The table lists 12 crystals of space group R3m with their volume per atom, maximum zone-centre phonon frequency without LO shift, density and longitudinal speed of sound, all calculated with PET-MAD-S 1.6 in UPET 0.3.1.

```
crystal,volume per atom (Å³),"max. phonon at Γ, no LO shift (cm⁻¹)",density (g/cm³),longitudinal speed of sound (km/s)
CdHgTeSe,32.3,157.37,6.681,2.96
GeSnTeSe,28.5,177.32,5.801,2.98
Cd2AsCl,29.3,226.01,4.754,3.22
Mg3Cd5SeS7,24.8,394.69,3.931,4.51
Al5Sb3P2,25.7,424.94,3.628,5.32
Si3Ge3Sn2C2,19.1,734.99,4.902,5.44
Al5Ga2As5P2,22.2,448.14,3.802,5.77
HfMoSiC,14.1,633.40,9.268,5.84
MgSnN2,14.1,697.27,5.032,6.47
TiVC,12.0,681.68,5.118,6.72
ZrMoSiC,14.5,623.21,6.527,6.92
TiMoSiC,12.9,629.14,5.940,7.25
```

The longitudinal speed of sound ranges from 2.96 km/s for CdHgTeSe up to 7.25 km/s for TiMoSiC. The longitudinal speed of sound and the volume per atom tend to run against each other. A higher longitudinal speed of sound usually comes with a smaller volume per atom. ZrMoSiC and HfMoSiC go the other way. Although the longitudinal speed of sound of ZrMoSiC is higher (6.92 km/s versus 5.84 km/s), its volume per atom of 14.5 Å³ is larger than the 14.1 Å³ found for HfMoSiC.